## Density and maximum zone-centre phonon frequency without LO shift in crystals that contain copper

The table lists density and maximum zone-centre phonon frequency without LO shift for 8 crystals that contain copper. All values were calculated with PBEsol in CP2K 2026.2.

```
crystal    structure  density (g/cm³)  max. phonon at Γ, no LO shift (cm⁻¹)
GaCuSO          P3m1             5.01                                 357.4
CuAsTe2         R-3m             7.10                                 172.3
CuAu3     Cu3Au type            17.33                                 174.1
AlCu       CsCl type             5.74                                 252.8
InCuAgPd       F-43m            10.25                                 178.7
InCuO2      P6_3/mmc             6.28                                 711.3
Hf2Cu         I4/mmm            12.81                                 162.8
ScCuTeS         Pmm2             5.33                                 401.4
```

CuAu3 has the highest density in the table, at 17.33 g/cm³. GaCuSO has the lowest density, at 5.01 g/cm³. There is a tendency here. Crystals with a higher maximum zone-centre phonon frequency without LO shift mostly show a lower density. One exception is InCuO2 compared with GaCuSO. The maximum zone-centre phonon frequency without LO shift of InCuO2 is higher (711.3 cm⁻¹ against 357.4 cm⁻¹). Its density, 6.28 g/cm³, is still higher than the 5.01 g/cm³ of GaCuSO.